### Calculated lattice parameters c of crystals of space group Pnma that contain germanium

We calculated the lattice parameters c of 9 crystals of space group Pnma that contain germanium. The method was PBEsol, and the program was SIESTA 5.4.2. The results are in the table. We did not calculate the mean atomic mass. We read it off the chemical formula.

```
crystal,mean atomic mass (u),c (Å)
PtGe,133.9,6.1149
LaGe,105.8,6.0588
PdGe,89.5,6.2530
RhGe,87.8,6.4972
RuGe,86.8,6.4331
CoGe,65.8,6.0213
NiGe,65.7,5.7454
Ni2Ge,63.3,7.2092
ZnGeO3,37.2,5.0405
```

Lattice parameter c and mean atomic mass showed no clear relation in this table. Of all the crystals, Ni2Ge reached the largest lattice parameter c: 7.2092 Å. ZnGeO3 had the smallest lattice parameter c: 5.0405 Å.